Calculated values of transverse speed of sound, bulk modulus and density for crystals that contain hafnium

Calculations with PBEsol in the unnamed code were carried out for 12 crystals that contain hafnium. The resulting transverse speed of sound, bulk modulus and density are summarized in the table.

```
crystal     structure  transverse speed of sound (km/s)  bulk modulus (GPa)  density (g/cm³)
HfTiMo2N4        P2/m                              4.66              323.07             9.68
Ca3ZrHf2N6       C2/m                              4.41              178.19             7.04
ZrHfV2N4       P4/mmm                              4.31              256.86             8.63
HfTaMoC3         Imm2                              4.08              314.53            12.33
ZrHfN2         P4/nmm                              3.95              276.36            10.65
Sr2HfNbO6      P4/mmm                              3.65              179.17             6.72
BaSrHf2O6      P4/mmm                              3.59              170.02             7.98
Hf2TaSi2       P4/mbm                              3.19              175.36            11.74
HfPtRuSi2       I-4m2                              2.87              214.08            11.58
MgHfSi       P6_3/mmc                              2.75              106.52             7.37
ZrHfS4          I-4m2                              2.66               57.13             4.83
HfAu7Pt          Imm2                              1.14              176.25            18.90
```

Values of the bulk modulus range from 57.13 GPa for ZrHfS4 to 323.07 GPa for HfTiMo2N4. In most cases, the bulk modulus is higher where the transverse speed of sound is higher. An exception to this tendency is provided by Ca3ZrHf2N6 and ZrHfN2: Ca3ZrHf2N6 has the higher transverse speed of sound of the two (4.41 km/s against 3.95 km/s), yet its bulk modulus (178.19 GPa) is lower than that of ZrHfN2 (276.36 GPa).